We calculated the band gap, electron affinity and ionisation energy of 8 films that contain arsenic with revPBE in GPAW 26.7.0 and list the results below. Geometries come from a separate, earlier relaxation with PBE.

| crystal | crystal structure | film | band gap (eV) | electron affinity (eV) | ionisation energy (eV) |
|---|---|---|---|---|---|
| CaZn2As2(10-11) | P-3m1 | 12.9 Å | 0.837 | 3.71 | 4.5 |
| Ga3As2P(100) | Imm2 | 8.0 Å | 1.248 | 3.71 | 5.0 |
| Al2GaAs3(100) | – | 8 Å, As at the surface | 1.187 | 3.99 | 5.2 |
| AlInAsP(11-20) | R3m | 6.2 Å | 0.554 | 4.63 | 5.2 |
| AlIn2As3(11-20) | P3m1 | 4.3 Å | 1.742 | 3.47 | 5.2 |
| AlGaAsN(11-20) | R3m | 3.5 Å | 2.227 | 3.00 | 5.2 |
| Ga2AsP(100) | – | 8 Å, As at the surface | 1.653 | 3.65 | 5.3 |
| Al4GaAs2P3(100) | Imm2 | 5.9 Å | 0.442 | 4.95 | 5.4 |

The band gap ranges from 0.442 eV for Al4GaAs2P3(100) to 2.227 eV for AlGaAsN(11-20). The electron affinity broadly decreases as the band gap increases across the table. Al2GaAs3(100) is an exception: its band gap is larger than that of CaZn2As2(10-11) (1.187 eV against 0.837 eV), yet its electron affinity is larger (3.99 eV against 3.71 eV).